This entry recorded the defect formation energy, maximum shift of a host atom and outward shift of the neighbours of 12 point defects in crystals that contain scandium. All values were calculated at the LDA level with Quantum ESPRESSO 7.5.

\begin{tabular}{lrrrrr}
\hline
crystal & crystal structure & defect & defect formation energy (eV) & max. shift of a host atom (Å) & mean outward shift of neighbours (Å) \\
\hline
YSc3InN5 & Cm & Sc vacancy (site 3 of 3), cell of 29 atoms & 9.6 & 0.223 & 0.18 \\
Y2Sc3N5 & R-3m & Y vacancy, cell of 29 atoms & 9.1 & 0.174 & 0.17 \\
ScAlN2 & P-6m2 & Al vacancy, cell of 47 atoms & 6.8 & 0.419 & 0.33 \\
ScNbPb2O6 & Amm2 & O vacancy (next to 1 Nb), cell of 29 atoms & 5.7 & 0.747 & 0.28 \\
ScZnInO4 & R3m & O vacancy (next to 1 Sc and 3 Zn), cell of 27 atoms & 5.1 & 0.160 & -0.07 \\
ScNiSb & half-Heusler & Sc-on-Ni antisite, cell of 24 atoms & 4.5 & 0.244 & 0.16 \\
ScAlInN3 & P3m1 & In-on-Al antisite, cell of 24 atoms & 3.3 & 0.104 & 0.10 \\
Sc2GaIn2N5 & R3m & N vacancy (site 2 of 5), cell of 29 atoms & 3.3 & 0.106 & 0.03 \\
ScAl3 & Cu3Au type & Sc vacancy, cell of 31 atoms & 2.6 & 0.063 & -0.06 \\
Sc2AlN3 & P-3m1 & Al-on-Sc antisite, cell of 24 atoms & 1.9 & 0.081 & -0.06 \\
KSc3VP4 & P-43m & V vacancy, cell of 35 atoms & 1.4 & 0.171 & 0.12 \\
YScInN3 & P3m1 & Sc-on-In antisite, cell of 24 atoms & -4.3 & 0.057 & -0.05 \\
\hline
\end{tabular}

The table showed a tendency for crystals of larger maximum shift of a host atom to have a larger outward shift of the neighbours. An exception was the O vacancy in ScZnInO4: its maximum shift of a host atom of 0.160 Å was larger than the 0.057 Å of the Sc-on-In antisite in YScInN3, yet its outward shift of the neighbours, −0.07 Å, was smaller than that of the Sc-on-In antisite in YScInN3, −0.05 Å. The Al vacancy in ScAlN2 showed the largest outward shift of the neighbours in the table (0.33 Å), while the smallest outward shift of the neighbours, −0.07 Å, was found for the O vacancy in ScZnInO4.

Defect energies were calculated for neutral defects, with atoms exchanged with the pure elements.